The table below lists gap between filled and empty levels and maximum atomic spin moment for 9 point defects in crystals that contain oxygen. All values were calculated with GAM in VASP. Before these calculations, the structures were relaxed with HSE06.

```
crystal  crystal structure                                    defect  gap between filled and empty levels (eV)  max. spin moment of an atom (μB)
ZrSiO4              I4_1/a                Sb-doped, cell of 48 atoms                                      0.18                              0.27
Al2O3                 C2/m                As-doped, cell of 60 atoms                                      0.46                              0.31
NbAlO4                C2/m                 P-doped, cell of 48 atoms                                      0.97                              0.36
TiBi2O5             Cmc2_1                 P-doped, cell of 32 atoms                                      0.66                              0.37
ZnGa2O4             spinel                Se-doped, cell of 28 atoms                                      0.64                              0.43
Ca2PtO4               Pbam                 N-doped, cell of 28 atoms                                      0.59                              0.48
SrAl4O7               C2/c                Cd-doped, cell of 48 atoms                                      0.54                              0.50
BaTiO3                 R3m                Ge-doped, cell of 35 atoms                                      0.78                              0.68
Y2O3                  Ia-3  far pair of Au dopants, cell of 40 atoms                                      0.37                              0.78
```

Y2O3 (far pair of Au dopants) comes out with the largest maximum atomic spin moment, 0.78 μB. At the other end is Sb-doped ZrSiO4, with 0.27 μB. I see no clear relation between gap between filled and empty levels and maximum atomic spin moment in this table.